**Computed band gap and ionisation energy for films that contain aluminium**

Below are 14 films that contain aluminium with their band gap and ionisation energy. All values were calculated with PBEsol+D3 in SIESTA. These calculations start from structures relaxed earlier with PBEsol.

```
crystal             crystal structure    film  band gap (eV)  ionisation energy (eV)
LiAlO2(001)                  P4_12_12  11.0 Å           3.86                   6.394
Al2O3(11-20)                     R-3c   7.2 Å           3.16                   7.005
LiAlS2(11-20)                    P3m1   5.6 Å           2.85                   6.177
GaAlN2(11-20)                    P3m1   6.3 Å           2.32                   5.861
AlInO3(11-20)                     R3c   7.7 Å           1.79                   6.619
AlIn3P4(11-20)                   P3m1   8.1 Å           1.78                   5.383
AlGa2As2P(11-20)                 P3m1   4.0 Å           1.78                   5.423
AlB2N3(100)                     I-4m2   6.8 Å           1.40                   5.411
Al3Ga2Sb4As(11-20)                R3m   4.3 Å           1.39                   4.992
NaLiAl2Se4(010)                C222_1   9.6 Å           1.14                   4.415
Al5As4P(010)                       Cm   8.0 Å           1.10                   5.341
AlGaAg2As2I2(100)                  C2   9.2 Å           0.64                   4.739
AlGaInSb3(100)                   Imm2  11.1 Å           0.50                   4.492
Al4GaP5(11-20)                    R3m   5.8 Å           0.30                   5.399
```

The ionisation energy is highest for Al2O3(11-20), at 7.005 eV, and lowest for NaLiAl2Se4(010), at 4.415 eV. Broadly, the larger the band gap, the higher the ionisation energy, though the rule is not strict. There are exceptions, such as NaLiAl2Se4(010) compared with Al4GaP5(11-20). The band gap is larger for NaLiAl2Se4(010), at 1.14 eV rather than 0.30 eV, and yet the ionisation energy is lower, at 4.415 eV rather than 5.399 eV. There's a further case with LiAlS2(11-20) and AlInO3(11-20). Of the two, LiAlS2(11-20) has the larger band gap, 2.85 eV compared with 1.79 eV, but its ionisation energy of 6.177 eV is lower than the 6.619 eV of AlInO3(11-20). The 3 crystals that contain oxygen have a mean ionisation energy of 6.673 eV, compared with 5.239 eV for the rest.